### Gap between filled and empty levels and defect formation energy across point defects in crystals that contain oxygen

I ran PBE calculations in CP2K for 14 point defects in crystals that contain oxygen. The table gives their gap between filled and empty levels and defect formation energy.

```
crystal	crystal structure	defect	gap between filled and empty levels (eV)	defect formation energy (eV)
Sr2VGaO6	Fm-3m	Ga-on-V antisite, cell of 40 atoms	0.000	5.5
HfZn2SnO6	R3	Cu interstitial, cell of 41 atoms	0.000	3.9
ScTaO4	I4_1md	O vacancy (next to 2 Sc and 1 Ta), cell of 35 atoms	0.437	6.7
TaAsO5	Pnma	As-on-Ta antisite, cell of 28 atoms	1.431	8.9
TiO2	C2/m	O vacancy (site 2 of 4), cell of 35 atoms	0.029	0.3
YTaO4	P2/c	Y vacancy, cell of 23 atoms	0.144	14.1
LaYO3	P3m1	Y-on-La antisite (site 2 of 3), cell of 45 atoms	3.909	-0.6
HfSnO4	Cmmm	Sn-on-Hf antisite, cell of 24 atoms	1.753	6.6
LiTaO3	R3c	Li-on-Ta antisite, cell of 40 atoms	0.000	13.7
K2TaNbO6	Fm-3m	K interstitial, cell of 31 atoms	0.000	5.3
ZrHfGe2O8	I-4	Hf-on-Ge antisite (site 2 of 2), cell of 24 atoms	4.033	-5.8
Ga2O3	R-3c	O interstitial, cell of 41 atoms	1.710	6.0
WO3	P4/nmm	W vacancy, cell of 31 atoms	0.000	18.3
HfGeO4	Cmmm	Li interstitial, cell of 25 atoms	0.000	-0.6
```

There is no clear link between defect formation energy and gap between filled and empty levels among these crystals. The defects carry no charge. Their energies count atoms as exchanged with the pure elements.